Computed maximum gap near the Fermi level and substitution energy for point defects in crystals that contain tantalum

Here we collect maximum gap near the Fermi level and substitution energy of 14 point defects in crystals that contain tantalum, each value calculated with r2SCAN using VASP.

| crystal | crystal structure | defect | max. gap near the Fermi level (eV) | substitution energy (eV) |
|---|---|---|---|---|
| ScTaSi2O8 | I-4m2 | In-doped, cell of 36 atoms | 3.93 | 8.53 |
| Sr2TaAlO6 | Fm-3m | Zn-doped, cell of 40 atoms | 3.85 | 6.67 |
| Ta3N5 | Cmcm | Sn-doped, cell of 48 atoms | 1.77 | 6.00 |
| Ta2VO6 | P4_2/mnm | Bi-doped, cell of 36 atoms | 0.46 | 5.37 |
| Y2TaNbO8 | C2 | N-doped, cell of 24 atoms | 2.40 | 5.34 |
| Sr2TaGaO6 | I4/m | N-doped, cell of 30 atoms | 2.23 | 5.24 |
| Na2TaO3 | C2/m | Pb-doped, cell of 36 atoms | 1.28 | 4.88 |
| YTaO4 | P2/c | Mo-doped, cell of 24 atoms | 2.30 | 3.81 |
| LiTaO3 | R3c | Nb-doped, cell of 40 atoms | 2.81 | 3.46 |
| MgTaNbO6 | P-42_1m | Mo-doped, cell of 36 atoms | 1.56 | 3.32 |
| Li2TaSbO6 | R3 | Ti-doped, cell of 40 atoms | 3.47 | 2.64 |
| TaCu3Te4 | P-43m | P-doped, cell of 32 atoms | 1.19 | 0.92 |
| Y3TaO7 | Cmcm | La-doped, cell of 44 atoms | 4.09 | -0.16 |
| ScTaO4 | P2/c | Y-doped, cell of 24 atoms | 4.64 | -0.22 |

For the substitution energy, In-doped ScTaSi2O8 leads the table with 8.53 eV, and Y-doped ScTaO4 comes last with -0.22 eV. We find no clear link between the maximum gap near the Fermi level and the substitution energy for these crystals.

The defects are neutral, and their energies refer to atoms exchanged with the pure elements.